Band gaps computed for crystals that contain molybdenum

For 11 crystals that contain molybdenum, the band gaps were calculated at the r2SCAN level using GPAW. The results are collected in the following table. The crystal structures were relaxed beforehand with rVV10. The mean atomic mass is not a result of the calculations. It follows directly from the chemical formula.

```
crystal    structure  band gap (eV)  mean atomic mass (u)
NbMoS4         P-6m2          0.000                 52.85
Mo2Te3Se        P3m1          0.607                108.95
MoSeS           P3m1          0.000                 68.99
W3MoSe2S6       P3m1          0.447                 83.15
ReMoTe4        P-6m2          0.000                132.09
MoSe2            R3m          0.949                 84.63
MoSe2           Pa-3          0.000                 84.63
Mo2TeS3         P3m1          0.187                 69.28
MoTe2       P6_3/mmc          0.821                117.05
MoSe2       P6_3/mmc          0.943                 84.63
WMoTe3S         P3m1          0.182                115.77
```

Knowing the mean atomic mass of a crystal in this table says little about its band gap. The mean atomic mass hardly separates W3MoSe2S6 (83.15 u) from MoSe2 (Pa-3) (84.63 u). The band gap does: 0.447 eV against 0.000 eV. Of the crystals in the table, 5 contain sulfur. Their mean band gap is 0.163 eV, against 0.553 eV for the others.